The table below lists the mean nearest-neighbour distance and band gap of 11 crystals that contain selenium, calculated with LDA in CP2K 2026.2. Keep in mind that the mean atomic mass comes straight from the formula, not from the calculations.

| crystal | mean nearest-neighbour distance (Å) | mean atomic mass (u) | band gap (eV) |
|---|---|---|---|
| Ga4SeS3 (Cm) | 2.3322 | 56.8 | 1.195 |
| MgHgTeSe (Pmm2) | 2.6486 | 107.9 | 0.365 |
| Cd3Se2S (Imm2) | 2.5473 | 87.9 | 0.489 |
| GaInTeSe (Fmmm) | 2.6871 | 97.8 | 0.000 |
| GaTlSeS (P3m1) | 2.5036 | 96.3 | 0.000 |
| Cd3SnTeSe3 (P4mm) | 2.7925 | 102.6 | 0.000 |
| Hg4Te2SeS (Pm) | 2.6229 | 146.1 | 0.000 |
| GaSe (P6_3mc) | 2.4278 | 74.3 | 0.763 |
| Hg3Pb2Se5 (I-4m2) | 2.7115 | 141.1 | 0.296 |
| Mg3HgSe2S2 (P3m1) | 2.4938 | 61.9 | 0.921 |
| ZnSe (wurtzite) | 2.4193 | 72.2 | 1.254 |

A larger band gap tends to come with a lower mean atomic mass in this table. MgHgTeSe and GaTlSeS go against this: MgHgTeSe has a band gap of 0.365 eV and GaTlSeS one of 0.000 eV, but the mean atomic mass is 107.9 u for MgHgTeSe and 96.3 u for GaTlSeS, so that of MgHgTeSe is higher. Averaged over the 4 crystals that contain tellurium, the band gap is 0.091 eV. For the rest it is 0.703 eV.